**Mean nearest-neighbour distance, band gap and formation energy for a set of crystals that contain lanthanum**

This table contains mean nearest-neighbour distance, band gap and formation energy of 13 crystals that contain lanthanum. The values come from r2SCAN calculations run in the unnamed code.

| crystal | mean nearest-neighbour distance (Å) | band gap (eV) | formation energy (eV/atom) |
|---|---|---|---|
| La2ScAlO6 (C2/m) | 2.03 | 4.48 | -3.712 |
| LaAlO3 (R-3c) | 2.03 | 4.39 | -3.620 |
| La2ScGaO6 (C2/m) | 2.07 | 4.55 | -3.395 |
| La2ScInO6 (C2/m) | 2.15 | 4.74 | -3.298 |
| La2CuO4 (I4/mmm) | 2.21 | 0.00 | -2.870 |
| La2ZrPbO6 (R32) | 2.18 | 2.10 | -2.868 |
| LaWO4 (Cmmm) | 2.03 | 0.00 | -2.685 |
| Ba2LaRuO6 (R-3) | 2.16 | 1.01 | -2.654 |
| LaCoO3 (R-3c) | 2.02 | 0.49 | -2.552 |
| LaSiO (R-3m) | 2.41 | 0.64 | -2.294 |
| LaCuO3 (R-3c) | 2.05 | 0.00 | -2.251 |
| LaAuO3 (R-3c) | 2.19 | 0.00 | -1.781 |
| LaN (P6_3/mmc) | 2.48 | 0.63 | -1.485 |

Replacing one element by the next member of its group raises the band gap at each step: La2ScAlO6 4.48 eV, La2ScGaO6 4.55 eV, La2ScInO6 4.74 eV. Where the formation energy is higher, the band gap is usually smaller. Compared with La2CuO4, LaSiO has a higher formation energy (-2.294 eV/atom against -2.870 eV/atom) but a larger band gap (0.64 eV against 0.00 eV), contrary to the tendency.